The table holds calculated band gap and electron affinity for 7 films with (11-20) faces. All runs used PBE in CP2K.

```
crystal,crystal structure,film,band gap (eV),electron affinity (eV)
GaInSbP(11-20),R3m,6.4 Å,0.231,4.62
CdSnTe2(11-20),R-3m,4.5 Å,0.829,3.71
ZnHgSe2(11-20),R3m,8.5 Å,1.052,4.57
Cd2SeS(11-20),R3m,6.4 Å,1.625,4.17
Zn2Cd2HgS5(11-20),R3m,6.1 Å,1.699,4.11
LaCuO2(11-20),R-3m,7.7 Å,2.198,1.60
YAlO3(11-20),R-3c,8.0 Å,3.892,2.63
```

The largest electron affinity in the table belongs to GaInSbP(11-20), at 4.62 eV, and the smallest to LaCuO2(11-20), at 1.60 eV. Crystals with a larger electron affinity mostly have a smaller band gap, though not in every case. Compare Cd2SeS(11-20) with CdSnTe2(11-20): Cd2SeS(11-20) has the larger electron affinity (4.17 eV versus 3.71 eV), but a band gap (1.625 eV) that is larger than that of CdSnTe2(11-20) (0.829 eV).